The entries in the table are the mean nearest-neighbour distance, formation energy and band gap of 13 crystals of space group Pmc2_1, computed with rev-vdW-DF2 in VASP 6.6.1. The mean atomic mass in the table is not a result of the calculations but follows directly from the chemical formula.

```
crystal,mean nearest-neighbour distance (Å),formation energy (eV/atom),mean atomic mass (u),band gap (eV)
Bi2SeSCl2,2.787,-0.761,100,1.731
Ge4Te3Se,2.736,-0.129,94,0.500
Sn2PI,2.734,-0.141,99,0.000
Sn2SeS,2.695,-0.531,87,0.602
SbAsS2I2,2.624,-0.456,86,1.335
WMoTe3S,2.575,-0.340,116,0.621
WMoP2I2,2.539,-0.062,99,0.000
BaPbO2,2.438,-2.059,94,1.616
AuBS2,2.031,-0.084,68,0.000
AgBS2,2.010,-0.245,46,0.000
HfWO5,1.859,-2.623,63,0.944
TiWO5,1.804,-2.493,45,1.224
WMoO6,1.788,-2.149,47,1.361
```

The mean nearest-neighbour distance ranges from 1.788 Å for WMoO6 to 2.787 Å for Bi2SeSCl2. There is a general tendency in the table for the mean atomic mass to be higher when the mean nearest-neighbour distance is larger. An exception is found in Ge4Te3Se and WMoTe3S, where the crystal with the larger mean nearest-neighbour distance, Ge4Te3Se (2.736 Å against 2.575 Å), has the lower mean atomic mass, 94 u against 116 u.